Table of Fermi velocity, maximum atomic spin moment and degree of spin polarisation near the Fermi level for crystals of two elements

This entry collects the Fermi velocity, maximum atomic spin moment and degree of spin polarisation near the Fermi level of 8 crystals of two elements. The values are results of revPBE calculations performed with SIESTA. All structures used here were first relaxed with PBE.

| crystal | structure | mean Fermi velocity (×10⁵ m/s) | max. spin moment of an atom (μB) | degree of spin polarisation (%) |
|---|---|---|---|---|
| FeCo | CsCl type | 4.341 | 2.8 | 50.2 |
| CoRh | WC type | 3.672 | 1.9 | 28.6 |
| FePd | R-3m | 3.666 | 3.0 | 70.2 |
| CoAg | R-3m | 3.539 | 1.8 | 71.3 |
| FeCo3 | Cu3Au type | 3.457 | 2.6 | 68.7 |
| FeNi3 | Cu3Au type | 3.412 | 2.9 | 59.3 |
| FePt3 | Cu3Au type | 3.347 | 3.3 | 32.0 |
| FeCo | Cmme | 2.841 | 2.6 | 68.1 |

The values of the Fermi velocity and those of the maximum atomic spin moment vary independently of one another, as far as this table shows. The highest Fermi velocity in the table belongs to FeCo (CsCl type) (4.341 ×10⁵ m/s). The lowest is that of FeCo (Cmme) (2.841 ×10⁵ m/s). The maximum atomic spin moment of CoRh is 1.9 μB, that of FePd is 3.0 μB, even though the two crystals hardly differ in Fermi velocity (3.672 ×10⁵ m/s and 3.666 ×10⁵ m/s).